### Calculated band gaps for crystals that contain selenium

For 11 crystals that contain selenium, band gaps as calculated with PBEsol using Quantum ESPRESSO 7.5. Prior structure relaxation: r2SCAN+D3(BJ). Mean atomic mass follows from the formula, not from the calculations.

```
crystal             band gap (eV)  mean atomic mass (u)
CdSe (rock salt)              0.0                 95.69
Hf2PtTe2Se4 (P3m1)            0.0                124.79
In4Se3S (P3m1)                0.4                 91.03
CdSe (zinc blende)            0.5                 95.69
ZrSnSe2S2 (P3m1)              0.5                 72.00
CdSe (wurtzite)               0.5                 95.69
InSe (C2/m)                   0.9                 96.90
Ga4Se3S (P3m1)                1.0                 68.48
Al4Se3S (P3m1)                1.1                 47.11
AlSe (C2/m)                   1.1                 52.98
AlInSe2 (Cm)                  1.4                 74.94
```

Band gap tends to fall as mean atomic mass rises in this table. InSe and In4Se3S go against this. InSe has the higher mean atomic mass (96.90 u against 91.03 u) but a larger band gap (0.9 eV against 0.4 eV). Likewise, AlInSe2 has a higher mean atomic mass than Ga4Se3S (74.94 u against 68.48 u) but a larger band gap (1.4 eV against 1.0 eV). In Al4Se3S 1.1 eV, Ga4Se3S 1.0 eV, In4Se3S 0.4 eV, one element moves down its group and band gap falls at each step.